Results for point defects in crystals that contain selenium: outward shift of the neighbours, maximum shift of a host atom and defect formation energy

In the table that follows, 8 point defects in crystals that contain selenium are listed together with their outward shift of the neighbours, maximum shift of a host atom and defect formation energy. These values were not measured but calculated, with PET-OMat-S+D3(BJ) in UPET 0.3.1.

```
crystal      crystal structure                                                                                 defect  mean outward shift of neighbours (Å)  max. shift of a host atom (Å)  defect formation energy (eV)
In2TeSe                    R3m                                                           Te vacancy, cell of 27 atoms                                  -0.4                          0.509                           1.5
PtSnSe2S2                 P3m1                                            Se vacancy (next to 3 Sn), cell of 23 atoms                                  -0.1                          1.178                           1.4
GaSe                     P-6m2  Ga vacancy (site 1 of 2), −0.75% biaxial strain in the (0001) plane, cell of 31 atoms                                  -0.6                          1.183                           1.4
BiSb5Te6Se3                 Cm                                      Te-on-Sb antisite (site 2 of 5), cell of 30 atoms                                   0.0                          0.131                           0.8
WMoSe4                   P-6m2                                                     W-on-Mo antisite, cell of 24 atoms                                   0.0                          0.005                           0.4
Sb4Te3Se2S                   –                               Te-on-Se antisite (6-fold site), sheet, cell of 20 atoms                                   0.1                          0.173                           0.4
GeSeS                     P3m1                                       Se-on-S antisite (site 1 of 2), cell of 24 atoms                                   0.0                          0.046                           0.2
Ga2SeS                   P-6m2                                                     S-on-Se antisite, cell of 72 atoms                                   0.0                          0.040                          -0.4
```

- The defect formation energy ranged from -0.4 eV for the S-on-Se antisite in Ga2SeS to 1.5 eV for the Te vacancy in In2TeSe.
- Where the defect formation energy was higher, the maximum shift of a host atom was mostly larger too.
- One exception was the Te vacancy in In2TeSe: its defect formation energy was higher than that of the Ga vacancy in GaSe (1.5 eV against 1.4 eV), yet its maximum shift of a host atom, 0.509 Å, was smaller than the 1.183 Å of the Ga vacancy in GaSe.
- The mean defect formation energy was 0.4 eV for the 4 crystals that contain sulfur and 1.0 eV for the others.

Each defect was neutral, and its energy was taken relative to the pure elements with which atoms were exchanged.